Crystals of space group R-3m that contain oxygen, with calculated maximum atomic spin moment, mean nearest-neighbour distance and degree of spin polarisation near the Fermi level

Listed below are 8 crystals of space group R-3m that contain oxygen with their maximum atomic spin moment, mean nearest-neighbour distance and degree of spin polarisation near the Fermi level, as calculated with PBEsol in Quantum ESPRESSO.

| crystal | max. spin moment of an atom (μB) | mean nearest-neighbour distance (Å) | degree of spin polarisation (%) |
|---|---|---|---|
| Mn3ZnO4 | 3.97 | 2.1670 | 56.97 |
| Mn3CoO4 | 3.79 | 2.1279 | 10.17 |
| Mn3CuO4 | 3.67 | 2.1136 | 53.85 |
| HfVO4 | 0.90 | 2.0601 | 100.00 |
| LiNiO2 | 0.74 | 1.9846 | 99.77 |
| TiTaO4 | 0.63 | 2.0743 | 90.65 |
| MgCuO2 | 0.62 | 2.1007 | 99.53 |
| TiNbO4 | 0.36 | 2.0979 | 92.10 |

Crystals with a larger mean nearest-neighbour distance tended to have a lower degree of spin polarisation near the Fermi level. An exception was MgCuO2: its mean nearest-neighbour distance of 2.1007 Å was larger than the 2.0743 Å of TiTaO4, yet its degree of spin polarisation near the Fermi level, 99.53 %, was higher than that of TiTaO4, 90.65 %. No crystal in the table exceeded Mn3ZnO4 in mean nearest-neighbour distance, which came to 2.1670 Å, and none fell below LiNiO2, at 1.9846 Å.